**Calculated mean nearest-neighbour distance and ionisation energy: films that contain oxygen**

Calculated mean nearest-neighbour distance and ionisation energy of 18 films that contain oxygen are given below. Method: PBEsol. Program: SIESTA.

```
crystal         crystal structure                    film  mean nearest-neighbour distance (Å)  ionisation energy (eV)
KNa3O2(111)                     –  13 Å, K at the surface                               2.4263                    1.14
BaLa2HfO6(001)                  –  9 Å, La at the surface                               2.1691                    3.75
Mg2ZnO3(10-10)              P-3m1                  10.4 Å                               2.0031                    3.77
Li2O(111)            antifluorite                  10.7 Å                               2.0046                    3.85
Bi2O3(010)                 P2_1/c                   8.1 Å                               2.1665                    4.95
LiInO2(11-20)                R-3m                   7.9 Å                               2.0536                    5.23
Nb2O5(010)                   Pmmn                  19.5 Å                               1.8738                    5.59
MgZn3O4(010)                 Amm2                  11.7 Å                               1.9213                    5.63
In2O3(0001)                  R-3c                   4.9 Å                               2.0519                    5.79
ZnCdO2(11-20)                 R3m                   6.9 Å                               1.9708                    5.88
LiAlO2(11-20)                R-3m                   5.6 Å                               1.8670                    5.90
PbSO3(010)                 P2_1/m                   8.0 Å                               1.7631                    5.97
Ta2O5(001)                   C2/m                  10.3 Å                               1.9003                    6.16
ScTaO4(001)                  P2/c                  10.1 Å                               1.9250                    6.54
RbBrO3(11-20)                 R3m                   6.1 Å                               1.9380                    6.60
Ga2O3(100)                   C2/m                   6.0 Å                               1.8781                    7.08
TiO2(100)                P4_2/mnm                   9.2 Å                               1.8495                    7.57
GeO2(0001)                 P3_221                   7.6 Å                               1.7825                    8.07
```

Mean nearest-neighbour distance: maximum 2.4263 Å (KNa3O2(111)), minimum 1.7631 Å (PbSO3(010)). In most cases, the higher the ionisation energy, the smaller the mean nearest-neighbour distance. RbBrO3(11-20) and Nb2O5(010) depart from this. The ionisation energy of RbBrO3(11-20) is higher (6.60 eV against 5.59 eV), but its mean nearest-neighbour distance is larger (1.9380 Å against 1.8738 Å). Likewise, Ga2O3(100) has a higher ionisation energy than PbSO3(010) (7.08 eV against 5.97 eV) and still a larger mean nearest-neighbour distance (1.8781 Å against 1.7631 Å).